For 18 crystals of space group Cmc2_1, the effective hole mass, band gap and effective electron mass were obtained from r2SCAN calculations in GPAW 26.7.0 and are collected in the following table.

```
crystal    hole mass (mₑ)  band gap (eV)  electron mass (mₑ)
Mg2PbSe2S           1.170            2.5                 0.9
RbKSe3              1.893            1.0                 0.5
Cd3TeSe2            0.264            0.7                 0.1
Mg3Se2S             0.689            3.6                 0.2
MgZnCd2O4           0.667            1.0                 0.2
K2S3                2.806            1.6                 0.6
BaSrHgP2            0.294            0.7                 0.2
RbKTe3              0.914            0.8                 0.5
Zn2CdS3             0.461            2.3                 0.2
Zn3Se2S             0.399            2.2                 0.1
Na2GeO3             3.363            3.8                 0.4
Na2S3               1.713            1.4                 0.5
Ge2N2O              1.432            3.4                 0.3
BaSrZnP2            0.367            0.9                 0.3
Ba2YInSe5           0.575            1.6                 0.2
Si2N2O              2.469            5.7                 0.5
MgCd3O4             0.618            0.9                 0.2
Zn2CdTe3            0.268            1.6                 0.1
```

A larger effective electron mass is generally accompanied by a larger effective hole mass, although the trend is not strict. This tendency does not hold for Mg2PbSe2S and Na2GeO3. Although Mg2PbSe2S has the larger effective electron mass of the two (0.9 mₑ against 0.4 mₑ), its effective hole mass, 1.170 mₑ, is smaller than that of Na2GeO3, 3.363 mₑ. An additional counterexample is provided by BaSrZnP2 relative to Mg3Se2S. The larger effective electron mass is found for BaSrZnP2 (0.3 mₑ, as opposed to 0.2 mₑ), while the effective hole mass of BaSrZnP2, at 0.367 mₑ, is smaller than that of Mg3Se2S at 0.689 mₑ. The largest effective hole mass in the table is found for Na2GeO3 (3.363 mₑ), and the smallest for Cd3TeSe2 (0.264 mₑ).